Surface energy and mean nearest-neighbour distance of films that contain rubidium

Values: surface energy and mean nearest-neighbour distance of 9 films that contain rubidium, obtained from MACE-MPA-0 calculations run in MACE 0.3.16.

| crystal | crystal structure | film | surface energy (J/m²) | mean nearest-neighbour distance (Å) |
|---|---|---|---|---|
| CsRbI2(11-20) | R-3m | 13.5 Å | 0.19 | 3.72 |
| RbAu(110) | CsCl type | 8.9 Å | 0.18 | 3.57 |
| Rb2Se(110) | antifluorite | 11.5 Å | 0.20 | 3.43 |
| CsRbSnBr6(110) | F-43m | 15.7 Å | 0.06 | 2.90 |
| RbYS2(11-20) | R-3m | 4.1 Å | 0.42 | 2.79 |
| RbZrFeAs2(100) | I-4m2 | 6.3 Å | 0.79 | 2.68 |
| RbO(100) | Immm | 12.5 Å | 0.37 | 2.15 |
| Rb4PdPtC4(11-20) | P-3m1 | 10.7 Å | 0.31 | 2.10 |
| RbAlO2(010) | Pna2_1 | 11.9 Å | 1.06 | 2.03 |

The highest surface energy belongs to RbAlO2(010) (1.06 J/m²), the lowest to CsRbSnBr6(110) (0.06 J/m²). Broadly, surface energy and mean nearest-neighbour distance run opposite, so a higher surface energy usually means a smaller mean nearest-neighbour distance. CsRbI2(11-20) goes against this: its surface energy is higher than that of CsRbSnBr6(110) (0.19 J/m² against 0.06 J/m²), yet its mean nearest-neighbour distance is larger (3.72 Å against 2.90 Å).